## Electron affinity, band gap and ionisation energy of films that contain oxygen

All 8 films that contain oxygen in the table were run with HSE06 in the unnamed code, and the columns give electron affinity, band gap and ionisation energy. All calculations start from structures already relaxed with PBEsol.

```
crystal,crystal structure,film,electron affinity (eV),band gap (eV),ionisation energy (eV)
LiGeBO4(100),I-4,11.3 Å,3.11,5.34,8.450
GdNbO4(001),I4_1/a,11.0 Å,2.94,5.26,8.194
La2MgHfO6(11-20),–,"11 Å, O at the surface",1.54,5.18,6.725
Na2GaCoO4(010),C2/m,5.9 Å,2.36,3.00,5.357
Mg2ZnO3(11-20),P-3m1,6.0 Å,2.80,2.84,5.640
Cu2O(111),Pn-3m,9.8 Å,3.56,1.89,5.449
ScIn2Cu3O6(010),C2/m,14.8 Å,3.06,1.73,4.790
Ca4As2O(100),I4/mmm,11.2 Å,2.72,0.34,3.062
```

In general, a higher ionisation energy comes with a larger band gap in this table. An exception shows up with Mg2ZnO3(11-20), whose ionisation energy of 5.640 eV is higher than that of Na2GaCoO4(010) (5.357 eV). Its band gap, 2.84 eV, is nonetheless smaller than the 3.00 eV of Na2GaCoO4(010). For Ca4As2O(100) the ionisation energy is 3.062 eV, the lowest in the set, whereas LiGeBO4(100) reaches 8.450 eV, the highest.